For 11 lithium interstitials, the maximum gap near the Fermi level and maximum shift of a host atom were calculated with PBE in VASP 6.6.1, and the results are collected in the following table.

| crystal | crystal structure | defect | max. gap near the Fermi level (eV) | max. shift of a host atom (Å) |
|---|---|---|---|---|
| AlInCu2O4 | R-3m | Li interstitial, cell of 33 atoms | 0.283 | 0.28 |
| Cu2O | Cmme | Li interstitial, +2.4% biaxial strain in the (110) plane, cell of 25 atoms | 0.413 | 0.40 |
| Si4SnC5 | P3m1 | Li interstitial, cell of 31 atoms | 0.483 | 0.08 |
| ZnO | R3m | Li interstitial, +1% biaxial strain in the (111) plane, cell of 33 atoms | 0.571 | 0.15 |
| Si | diamond | Li interstitial, cell of 33 atoms | 0.596 | 0.08 |
| AlAs | zinc blende | Li interstitial, cell of 33 atoms | 1.438 | 0.05 |
| MgZnO2 | R3m | Li interstitial, +3% biaxial strain in the (0001) plane, cell of 29 atoms | 1.556 | 0.18 |
| Ba2HfTiO6 | Amm2 | Li interstitial, cell of 31 atoms | 2.411 | 0.42 |
| MgS | rock salt | Li interstitial, cell of 33 atoms | 2.710 | 0.27 |
| Li2HfWO6 | R3 | Li interstitial, cell of 41 atoms | 2.951 | 0.46 |
| ZrO2 | P2_1/c | Li interstitial, cell of 25 atoms | 3.519 | 0.21 |

At one end of the range lies the Li interstitial in ZrO2, with a maximum gap near the Fermi level of 3.519 eV, and at the other end lies the Li interstitial in AlInCu2O4, with a maximum gap near the Fermi level of 0.283 eV. The values of the maximum gap near the Fermi level are scattered without apparent order when they are set against the maximum shift of a host atom.